The electron affinity and minimum direct gap given below were computed for 14 films with (11-20) faces that contain tellurium at the LDA level, with GPAW 26.7.0 used for all runs. Geometries were taken from a previous relaxation with PBEsol.

| crystal | crystal structure | film | electron affinity (eV) | minimum direct gap (eV) |
|---|---|---|---|---|
| HgCdTe2(11-20) | P3m1 | 4.6 Å | 3.714 | 1.85 |
| Zn2TeSe(11-20) | P3m1 | 6.2 Å | 3.756 | 2.09 |
| MgCdTe2(11-20) | P3m1 | 6.9 Å | 3.723 | 2.11 |
| SnPbTeSe(11-20) | R3m | 8.8 Å | 4.148 | 0.75 |
| Zn2HgTe3(11-20) | P3m1 | 8.8 Å | 4.099 | 1.21 |
| TlBiTeSe(11-20) | R3m | 6.5 Å | 4.428 | 0.39 |
| Pb2TeSe(11-20) | R-3m | 4.4 Å | 3.595 | 1.35 |
| ZnTe(11-20) | wurtzite | 10.7 Å | 3.640 | 1.84 |
| AlAuTe2(11-20) | P3m1 | 8.8 Å | 4.088 | 1.16 |
| ScInTeS(11-20) | – | 7 Å, Te at the surface | 4.177 | 0.78 |
| GeTe(11-20) | R3m | 12.5 Å | 4.145 | 0.67 |
| Hg3Te2Se(11-20) | P3m1 | 9.1 Å | 4.666 | 0.56 |
| LiInTe2(11-20) | P3m1 | 4.5 Å | 3.733 | 2.11 |
| CdHgTeS(11-20) | P3m1 | 8.7 Å | 4.637 | 1.04 |

Of all entries, Hg3Te2Se(11-20) has the largest electron affinity, at 4.666 eV, while Pb2TeSe(11-20) has the smallest electron affinity, at 3.595 eV. Minimum direct gap and electron affinity run roughly against each other: the crystals with a larger minimum direct gap mostly have a smaller electron affinity. An exception is found for LiInTe2(11-20) and Pb2TeSe(11-20): LiInTe2(11-20) has the larger minimum direct gap of the two (2.11 eV against 1.35 eV), yet its electron affinity is larger (3.733 eV against 3.595 eV).